## Crystals of space group P-4m2: volume per atom and effective electron mass

This table contains 9 crystals of space group P-4m2 and their volume per atom and effective electron mass, each calculated with PBE in CP2K 2026.2.

| crystal | volume per atom (Å³) | electron mass (mₑ) |
|---|---|---|
| Cs2Sn2Br3Cl3 | 39.30 | 0.170 |
| MgZnTe2 | 32.33 | 0.097 |
| Ba2Hf2N3F3 | 15.85 | 0.529 |
| NaHfCuN2 | 15.58 | 0.285 |
| YGaN2 | 15.04 | 0.214 |
| NbBiO4 | 12.94 | 0.701 |
| ScAlN2 | 12.53 | 0.642 |
| ZrGeO4 | 11.15 | 0.230 |
| Lu2TaNbSi4O16 | 11.09 | 1.953 |

Of the crystals listed, Lu2TaNbSi4O16 has the largest effective electron mass (1.953 mₑ) and MgZnTe2 the smallest effective electron mass (0.097 mₑ). Crystals with a larger effective electron mass tend to have a smaller volume per atom. Ba2Hf2N3F3 and YGaN2 run against this tendency: Ba2Hf2N3F3 has the larger effective electron mass (0.529 mₑ against 0.214 mₑ), yet its volume per atom is larger (15.85 Å³ against 15.04 Å³). NbBiO4 and ZrGeO4 form a further exception: NbBiO4 has the larger effective electron mass (0.701 mₑ against 0.230 mₑ), yet its volume per atom is larger than that of ZrGeO4 (12.94 Å³ against 11.15 Å³). The mean effective electron mass is 0.961 mₑ among the 3 crystals that contain oxygen and 0.323 mₑ among the others.

The densities here are likely slightly low, as PBE usually overestimates volumes by a small amount.